## Formation energy and minimum optical phonon frequency of crystals of four elements

Listed below are 9 crystals of four elements with their formation energy and minimum optical phonon frequency, as obtained from SevenNet-0 calculations in SevenNet.

<table>
<tr><th>crystal</th><th>formation energy (eV/atom)</th><th>min. optical phonon at Γ (cm⁻¹)</th></tr>
<tr><td>TiRu2MoSi2 (Pmc2_1)</td><td>−0.69</td><td>64</td></tr>
<tr><td>LiTi2BiO6 (Pmm2)</td><td>−2.50</td><td>53</td></tr>
<tr><td>NbInPb2O6 (Amm2)</td><td>−1.78</td><td>48</td></tr>
<tr><td>ZnCdSnO4 (Pmma)</td><td>−1.45</td><td>44</td></tr>
<tr><td>Sm2TiAlO6 (R-3)</td><td>−3.22</td><td>42</td></tr>
<tr><td>Au2PbAsP (Amm2)</td><td>−0.08</td><td>−40</td></tr>
<tr><td>ZrTi2NbO8 (P-1)</td><td>−2.97</td><td>−109</td></tr>
<tr><td>YScAlN3 (Imm2)</td><td>−1.49</td><td>−213</td></tr>
<tr><td>AlGaSbN (P-6m2)</td><td>0.64</td><td>−286</td></tr>
</table>

From these values, no systematic dependence of the minimum optical phonon frequency on the formation energy can be identified. Among the listed crystals, the minimum optical phonon frequency of TiRu2MoSi2 is highest and that of AlGaSbN is lowest, with 64 cm⁻¹ and −286 cm⁻¹ respectively.

Imaginary frequencies are reported as negative numbers in this table. Where such a value appears, the structure is not stable in this form.